Below you will find 14 single layers, together with their in-plane Young's modulus, mean nearest-neighbour distance and energy above the bulk. These numbers were calculated using SIESTA and LDA.

| crystal | in-plane Young's modulus (N/m) | mean nearest-neighbour distance (Å) | energy above the bulk (J/m²) |
|---|---|---|---|
| TaSe2 | 93.0 | 2.58 | 0.525 |
| HfIN | 160.3 | 2.42 | 0.164 |
| Sb2Te2Se | 62.0 | 2.95 | 0.403 |
| ZrS2 | 80.3 | 2.54 | 0.305 |
| NbS2 | 93.7 | 2.46 | 0.343 |
| Bi2Te2Se | 58.1 | 3.04 | 0.362 |
| InS | 57.9 | 2.51 | 0.256 |
| SnSe2 | 63.8 | 2.72 | 0.311 |
| MoSeS | 126.4 | 2.44 | 0.305 |
| WSeS | 138.1 | 2.44 | 0.283 |
| SnS2 | 72.7 | 2.57 | 0.292 |
| Bi2Te3 | 55.2 | 3.08 | 0.390 |
| GaInS2 | 68.6 | 2.42 | 0.239 |
| ZrSe2 | 70.7 | 2.67 | 0.278 |

There is a tendency here: the higher the energy above the bulk, the larger the mean nearest-neighbour distance. It does not hold for every pair. Compared with ZrSe2, NbS2 has the higher energy above the bulk (0.343 J/m² against 0.278 J/m²), yet its mean nearest-neighbour distance of 2.46 Å is smaller than the 2.67 Å of ZrSe2. Among the crystals in the table, 3 contain tellurium. Their mean energy above the bulk is 0.385 J/m², whereas the mean for the others is 0.300 J/m².